## Calculated density, minimum direct gap and mean nearest-neighbour distance for crystals of space group P3m1 that contain oxygen

The table lists the density, minimum direct gap and mean nearest-neighbour distance of 17 crystals of space group P3m1 that contain oxygen, calculated with PBE in GPAW 26.7.0.

| crystal | density (g/cm³) | minimum direct gap (eV) | mean nearest-neighbour distance (Å) |
|---|---|---|---|
| SnC3O8 | 2.191 | 1.3 | 1.365 |
| Si3GeO8 | 2.122 | 4.6 | 1.633 |
| Ti3SnO8 | 2.087 | 3.5 | 1.821 |
| ScAlO3 | 3.379 | 3.2 | 1.882 |
| Mg3Zn3Cd2O8 | 4.844 | 0.7 | 2.013 |
| Zn2GeO3 | 5.094 | 1.0 | 2.022 |
| CaMgZnO3 | 3.496 | 1.8 | 2.029 |
| Zn3SnO4 | 5.688 | 0.6 | 2.034 |
| Ba2SrTi3O9 | 5.503 | 2.7 | 2.059 |
| MgZnCd2O4 | 5.423 | 0.2 | 2.063 |
| SrTiO3 | 4.752 | 2.1 | 2.101 |
| SrSnO3 | 5.930 | 0.9 | 2.214 |
| ScBiO3 | 7.312 | 1.3 | 2.222 |
| LaY2ScO6 | 5.497 | 3.7 | 2.248 |
| YBiO3 | 7.758 | 2.4 | 2.326 |
| La5LuO9 | 6.976 | 3.8 | 2.391 |
| Ba2SeO | 4.173 | 2.2 | 2.732 |

The largest and smallest values of mean nearest-neighbour distance are found for Ba2SeO (2.732 Å) and SnC3O8 (1.365 Å) respectively. As a rule, the mean nearest-neighbour distance rises as the density rises, although individual crystals deviate. One exception is Zn3SnO4 compared with Ba2SeO. Its density of 5.688 g/cm³ exceeds the 4.173 g/cm³ of Ba2SeO, while its mean nearest-neighbour distance of 2.034 Å is smaller than the 2.732 Å of Ba2SeO.